Computed elastic constant C12, Young's modulus and elastic constant C44 of crystals of space group P4/nmm

Listed are 8 crystals of space group P4/nmm with their elastic constant C12, Young's modulus and elastic constant C44, all calculated with PET-OMAD-S as implemented in UPET.

| crystal | C12 (GPa) | Young's modulus (GPa) | C44 (GPa) |
|---|---|---|---|
| HfTiN2 | 213.9 | 371.9 | 107 |
| HfTaN | 188.7 | 189.1 | 55 |
| MoO3 | 149.0 | 165.7 | 40 |
| V2Pd | 159.8 | 139.8 | 56 |
| CrWO6 | 94.5 | 108.8 | 22 |
| BaAl2 | 10.7 | 54.8 | 22 |
| NaMgSb | 8.4 | 38.6 | 12 |
| CsKS | 6.6 | 19.2 | 6 |

Crystals with a higher Young's modulus mostly have a higher elastic constant C12 as well, though not without exception. Compare MoO3 with V2Pd: the Young's modulus is 165.7 GPa against 139.8 GPa, while the elastic constant C12 is 149.0 GPa against 159.8 GPa, so the elastic constant C12 of MoO3 is lower despite its higher Young's modulus. The elastic constant C12 of HfTiN2, 213.9 GPa, is the highest elastic constant C12 listed, while that of CsKS, 6.6 GPa, is the lowest elastic constant C12.